Calculated density, formation energy and lattice parameter a of crystals of space group P6_3mc that contain sulfur

The following table contains calculated density, formation energy and lattice parameter a for 8 crystals of space group P6_3mc that contain sulfur. All calculations used LDA and were run in VASP 6.6.1.

| crystal | density (g/cm³) | formation energy (eV/atom) | a (Å) |
|---|---|---|---|
| MgS | 2.13 | -1.5192 | 3.97 |
| Li2SO | 2.26 | -1.3358 | 3.55 |
| TiTeS | 5.25 | -0.9898 | 3.45 |
| TiSeS | 4.59 | -1.1750 | 3.34 |
| MoTeS | 7.04 | -0.6438 | 3.30 |
| ReTeS | 9.69 | -0.1332 | 3.22 |
| MoSeS | 6.31 | -0.9060 | 3.19 |
| ReSeS | 9.31 | -0.3036 | 3.10 |

Without exception, the crystals appear in the same order whether they are sorted by formation energy or by density. Averaged over the 3 crystals that contain tellurium, the formation energy is -0.5889 eV/atom. For the other crystals the average is -1.0479 eV/atom. The formation energy ranges from -1.5192 eV/atom for MgS to -0.1332 eV/atom for ReTeS.